## Computed density, Fermi velocity, lattice parameter a and formation energy of selected crystals of the CsCl type

Listed below are 7 crystals of the CsCl type together with their density, Fermi velocity, lattice parameter a and formation energy. All values were obtained from PBEsol calculations performed in Quantum ESPRESSO.

```
crystal  density (g/cm³)  mean Fermi velocity (×10⁵ m/s)   a (Å)  formation energy (eV/atom)
ZrNi               7.849                            4.44  3.1654                     -0.3543
PtSi              13.163                            9.77  3.0421                     -0.2881
AlAu              11.632                           10.54  3.1738                     -0.2861
VCr                7.178                            4.79  2.8767                     -0.0862
LiNi               5.142                            3.88  2.7675                      0.2242
MgTi               3.263                            2.16  3.3242                      0.2899
GeSb               7.326                           14.53  3.5320                      0.2367
```

The formation energy ranges from -0.3543 eV/atom for ZrNi to 0.2899 eV/atom for MgTi. The density and the formation energy broadly move in opposite directions: where the density is higher, the formation energy is usually lower. PtSi and ZrNi run against the tendency: with a density of 13.163 g/cm³ against 7.849 g/cm³, PtSi has the higher density, whereas its formation energy, -0.2881 eV/atom against -0.3543 eV/atom, is higher.